### Notes on electron affinity, band gap and ionisation energy of films with (100) faces that contain oxygen

I ran PBEsol calculations in VASP for 8 films with (100) faces that contain oxygen and collected their electron affinity, band gap and ionisation energy in the table below. I did not relax the structures with the method used for these numbers. They were relaxed with PBE first.

| crystal | crystal structure | film | electron affinity (eV) | band gap (eV) | ionisation energy (eV) |
|---|---|---|---|---|---|
| HfO2(100) | P4_2/mnm | 12.1 Å | 3.9 | 3.857 | 7.76 |
| HfTiO4(100) | Pmn2_1 | 5.9 Å | 3.5 | 4.059 | 7.60 |
| AlGaO3(100) | C2/m | 6.0 Å | 4.2 | 2.999 | 7.22 |
| LaVO4(100) | I4_1/amd | 7.5 Å | 3.9 | 3.093 | 7.03 |
| ZrHfO4(100) | I-4m2 | 6.0 Å | 2.9 | 3.577 | 6.52 |
| ScAlO3(100) | C2/m | 12.5 Å | 2.4 | 4.084 | 6.49 |
| Ta2O5(100) | Cmmm | 9.7 Å | 4.0 | 2.176 | 6.17 |
| KLaTi2O6(100) | I-42m | 11.1 Å | 3.7 | 2.323 | 6.03 |

Of all entries, ScAlO3(100) comes out with the largest band gap (4.084 eV). The smallest band gap is that of Ta2O5(100), at 2.176 eV. As a rule in this table, a larger band gap goes together with a smaller electron affinity. One pair that does not fit is HfO2(100) (band gap 3.857 eV, electron affinity 3.9 eV) and KLaTi2O6(100) (band gap 2.323 eV, electron affinity 3.7 eV). The band gap of HfO2(100) is larger, and still its electron affinity is larger. Similar band gap does not mean similar electron affinity here: HfTiO4(100) (4.059 eV, 3.5 eV) and ScAlO3(100) (4.084 eV, 2.4 eV).